# Results for crystals that contain ruthenium: degree of spin polarisation near the Fermi level, density, mean nearest-neighbour distance and formation energy

For 12 crystals that contain ruthenium, I calculated the degree of spin polarisation near the Fermi level, density, mean nearest-neighbour distance and formation energy with PBEsol in CP2K, and the results are in the table below.

```
crystal,structure,degree of spin polarisation (%),density (g/cm³),mean nearest-neighbour distance (Å),formation energy (eV/atom)
Sr2ZrRuO6,I4/m,94,5.9,2.123,-2.65
Co3RuSi3Ge,R3,56,7.7,2.329,-0.48
Co3RuSi4,R3,44,7.2,2.309,-0.60
SrCaRu2O6,Imm2,26,6.0,2.062,-1.88
BaCaAlRuO6,F-43m,23,5.7,2.093,-2.34
KLaRu2O6,Imm2,17,6.6,2.074,-1.72
RhRu,CsCl type,16,12.1,2.633,0.56
CoRu3Si2Ge2,Pm,14,8.5,2.412,-0.34
Ru3Si,Fm-3m,9,10.3,2.586,0.06
AgRu,P4/mmm,6,11.4,2.628,0.69
FeRu,R-3m,5,10.4,2.586,0.18
CoRu3,Pmm2,1,11.9,2.569,0.08
```

The highest degree of spin polarisation near the Fermi level belongs to Sr2ZrRuO6 (94 %), while CoRu3 has the lowest (1 %). Broadly speaking, a crystal with a higher formation energy has a lower degree of spin polarisation near the Fermi level, but the pattern is not strict. Compare Co3RuSi3Ge with BaCaAlRuO6. The formation energy of Co3RuSi3Ge is higher (−0.48 eV/atom against −2.34 eV/atom), and still its degree of spin polarisation near the Fermi level of 56 % is higher than that of BaCaAlRuO6, which is 23 %. RhRu and Ru3Si are another exception: RhRu has the higher formation energy (0.56 eV/atom against 0.06 eV/atom), yet its degree of spin polarisation near the Fermi level is higher than that of Ru3Si (16 % against 9 %).